# Calculated Poisson's ratio, elastic constant C11 and density of crystals that contain manganese

The table lists the Poisson's ratio, elastic constant C11 and density of 12 crystals that contain manganese, calculated with SevenNet-l3i5 in SevenNet. The mean atomic mass column derives from the formula of each crystal, not from the calculations.

```
crystal             Poisson's ratio  C11 (GPa)  density (g/cm³)  mean atomic mass (u)
Ca2TiMnO6 (Fm-3m)             0.275      294.9             4.11                 27.90
LaYMn2O6 (P-3m1)              0.327      198.2             5.22                 43.37
Mn6FeNi (Pm-3)                0.326      367.9             8.16                 55.52
Ti2MnCo (P4/mmm)              0.382      276.9             6.61                 52.40
Mn4Hg2TeSe5 (P3m1)            0.399       59.9             5.55                 95.28
NbMnGaCo (F-43m)              0.438      146.5             8.54                 69.12
V2MnRu (P4/mmm)               0.387      405.4             8.31                 64.47
MgMn2Te3 (P-3m1)              0.337       70.1             5.68                 86.16
MnSe (zinc blende)            0.453       60.8             4.24                 66.95
Mg2MnZnO4 (P4mm)              0.290      236.7             4.72                 29.12
MnCoNi3Pd3 (P-4m2)            0.336      228.4             9.75                 76.15
VMnN2 (R-3m)                  0.363      433.5             6.35                 33.47
```

Ranking the crystals by mean atomic mass and by elastic constant C11 gives broadly opposite orders, with a higher mean atomic mass usually meaning a lower elastic constant C11. V2MnRu departs from this tendency: its mean atomic mass is higher than that of Mg2MnZnO4 (64.47 u against 29.12 u), yet its elastic constant C11 is higher (405.4 GPa against 236.7 GPa). The highest elastic constant C11 belongs to VMnN2 (433.5 GPa), the lowest to Mn4Hg2TeSe5 (59.9 GPa).